## Table of elastic constant C33 and shear modulus for crystals of space group P3m1 that contain oxygen

Below are 9 crystals of space group P3m1 that contain oxygen with their elastic constant C33 and shear modulus. Each value was calculated in MACE with MACE-MPA-0.

```
crystal      C33 (GPa)  shear modulus (GPa)
MgCd2CoO4       174.79                 26.3
CaTiTeO2        129.90                 25.5
AlInCO          199.38                 46.7
HfTa3C2O2       288.59                 70.0
ZrHfSnPb3O9     190.28                 58.6
CaZn2CdO4       136.60                 20.2
GaCuSO          134.38                 12.0
CaTiSeO2        186.40                 39.5
Hf2SnPb3O9      205.72                 64.8
```

As a rule of thumb, a higher shear modulus comes with a higher elastic constant C33 in this table. Some crystals do not follow it. One exception is CaTiTeO2. It has a higher shear modulus than CaZn2CdO4 (25.5 GPa against 20.2 GPa), but its elastic constant C33 is lower (129.90 GPa against 136.60 GPa).

The shear modulus is highest for HfTa3C2O2 and lowest for GaCuSO. The values are 70.0 GPa and 12.0 GPa. The 3 crystals that contain hafnium have a mean shear modulus of 64.5 GPa. The others have a mean of 28.4 GPa.

Some of these crystals exist only on paper. The calculations do not show which ones can be made.